## Maximum zone-centre phonon frequency without LO shift and lattice parameter a of crystals of space group P6_3mc

The table lists the maximum zone-centre phonon frequency without LO shift and lattice parameter a of 7 crystals of space group P6_3mc. The values were calculated with PBE+D3 in CP2K.

| crystal | max. phonon at Γ, no LO shift (cm⁻¹) | a (Å) |
|---|---|---|
| HgTe | 136 | 4.65 |
| SnSeS | 313 | 3.80 |
| GaInSe2 | 278 | 3.93 |
| SiSnC2 | 878 | 3.34 |
| GaInS2 | 318 | 3.75 |
| SiPbC2 | 878 | 3.42 |
| ZnTe | 210 | 4.33 |

Of the crystals in the table, HgTe has the largest lattice parameter a, at 4.65 Å. SiSnC2 has the smallest, at 3.34 Å. The maximum zone-centre phonon frequency without LO shift and the lattice parameter a tend to move in opposite directions. A higher maximum zone-centre phonon frequency without LO shift usually goes with a smaller lattice parameter a.